**Table of mean nearest-neighbour distance, shear modulus and bulk modulus for crystals of three elements**

The table lists mean nearest-neighbour distance, shear modulus and bulk modulus for 17 crystals of three elements, calculated with MACE-MPA-0 in MACE. Unlike the other columns, the mean atomic mass is fixed by the formula alone.

```
crystal                mean nearest-neighbour distance (Å)  mean atomic mass (u)  shear modulus (GPa)  bulk modulus (GPa)
TaFeSb (half-Heusler)                               2.5573                   120                 68.0                 226
HfWN (P3m1)                                         2.1677                   125                 57.4                 221
GaOs2P (P2_1)                                       2.2985                   120                 67.4                 184
Sc4InN5 (I4/m)                                      2.2142                    36                139.1                 184
NiCu3Ru (I4mm)                                      2.5336                    70                 61.5                 164
VFeSi2 (P2_1)                                       2.3234                    41                 79.1                 159
TiTaAl2 (C2/m)                                      2.7952                    71                 66.9                 153
Zr3NiSi4 (Pm)                                       2.4923                    56                 54.7                 125
ZnBeS2 (P-4m2)                                      2.1937                    35                 43.8                  80
SiGe7Sn2 (Cm)                                       2.4846                    77                 29.2                  63
MgCdSe2 (P-3m1)                                     2.8045                    74                 19.2                  62
NaCuO (P4/mmm)                                      2.0440                    34                 34.5                  56
CdPtPb (half-Heusler)                               2.8720                   172                 13.7                  55
In3AgAu (C2)                                        2.8814                   130                  7.0                  46
CsErS4 (P4/nbm)                                     2.4922                    71                 20.3                  42
BaPO3 (P2_1/c)                                      1.7915                    43                 15.7                  37
TaNb3O10 (Pm)                                       1.8759                    44                 20.4                  37
```

The shear modulus is highest for Sc4InN5 (139.1 GPa) and lowest for In3AgAu (7.0 GPa). A higher shear modulus generally goes with a higher bulk modulus here, though not in every case. The tendency fails for VFeSi2 compared with HfWN. Its shear modulus is higher (79.1 GPa against 57.4 GPa), but its bulk modulus is lower (159 GPa against 221 GPa).